## Calculated density and volume per atom for crystals of three elements

We have now calculated the density and volume per atom for 9 crystals of three elements, using r2SCAN in the unnamed code, and the results are collected in the table.

| crystal | density (g/cm³) | volume per atom (Å³) |
|---|---|---|
| BaTiS3 (P4mm) | 4.1 | 22.65 |
| Si4Ge3C (P-43m) | 3.9 | 18.01 |
| Li9BiSb2 (Immm) | 4.0 | 17.94 |
| RbNbO3 (P4mm) | 4.6 | 16.21 |
| InAgO2 (R-3m) | 7.2 | 14.75 |
| LaFeO3 (R-3c) | 6.6 | 12.22 |
| SiGe3C4 (Cm) | 5.3 | 11.50 |
| NbMo2N3 (P6_322) | 8.8 | 10.25 |
| W7MoN8 (Imm2) | 15.4 | 10.09 |

BaTiS3 comes out on top for volume per atom with 22.65 Å³, while W7MoN8 sits at the bottom with 10.09 Å³. On the whole, the volume per atom goes down as the density goes up, although some crystals may not fit the trend. Compare InAgO2 with SiGe3C4. The density is higher for InAgO2 (7.2 g/cm³ against 5.3 g/cm³), but the volume per atom of InAgO2 is larger (14.75 Å³ against 11.50 Å³). InAgO2 ends up denser than SiGe3C4 despite its larger volume per atom, because its mean atomic mass is 63.7 u while that of SiGe3C4 is 36.8 u. The extra mass is enough to account for the difference.